Using UPET with PET-OMat-S, we computed in-plane Young's modulus and mean nearest-neighbour distance for 8 sheets that contain carbon. The values follow.

\begin{tabular}{lrr}
\hline
crystal & in-plane Young's modulus (N/m) & mean nearest-neighbour distance (Å) \\
\hline
GeC & 143.3 & 1.868 \\
Ge3SnC4 & 128.7 & 1.895 \\
GeSnC2 & 114.7 & 1.918 \\
GeSn3C4 & 103.3 & 1.967 \\
SnC & 92.3 & 2.070 \\
SiGeCS & 80.6 & 1.973 \\
SiSnCS & 67.5 & 2.016 \\
SiPbCS & 53.0 & 2.043 \\
\hline
\end{tabular}

A larger mean nearest-neighbour distance mostly goes with a lower in-plane Young's modulus. Compared with SiSnCS, SnC has a larger mean nearest-neighbour distance (2.070 Å, 2.016 Å) and still a higher in-plane Young's modulus (92.3 N/m, 67.5 N/m). Of all entries, SnC has the largest mean nearest-neighbour distance, at 2.070 Å, and GeC the smallest, at 1.868 Å.